### Calculated degree of spin polarisation near the Fermi level and density of states near the Fermi level of crystals that contain manganese

The following table gives calculated values for 8 crystals that contain manganese: the degree of spin polarisation near the Fermi level and density of states near the Fermi level, obtained with PBEsol in FLEUR. The geometry of each crystal was taken from a previous relaxation with LDA. Note on the mass column: these values follow from the formulas and are not calculated results.

| crystal | degree of spin polarisation (%) | DOS within 0.2 eV of the Fermi level (states/eV per atom) | mean atomic mass (u) |
|---|---|---|---|
| MnCr3Si4 (R3) | 9.47 | 1.0 | 40.4 |
| Zr6MnTe2 (P-62m) | 11.28 | 0.9 | 95.3 |
| MnIr (P4/mmm) | 12.35 | 1.0 | 123.6 |
| VMnS4 (Cmmm) | 17.77 | 0.7 | 39.0 |
| Mn2Co4GeSb (R-3m) | 18.90 | 0.4 | 67.5 |
| VMnO4 (Cmmm) | 36.15 | 0.5 | 28.3 |
| Mn2FeAuO4 (Pmmm) | 45.37 | 0.8 | 53.3 |
| MnCrGa2 (Heusler) | 55.25 | 0.6 | 61.6 |

There is a general trend in the table. When the degree of spin polarisation near the Fermi level is higher, the density of states near the Fermi level is in most cases lower. Compare Mn2FeAuO4 with Mn2Co4GeSb: the degree of spin polarisation near the Fermi level is higher for Mn2FeAuO4 (45.37 %) than for Mn2Co4GeSb (18.90 %), while the density of states near the Fermi level of Mn2FeAuO4 (0.8 states/eV per atom) is higher than that of Mn2Co4GeSb (0.4 states/eV per atom). This is an exception to the tendency.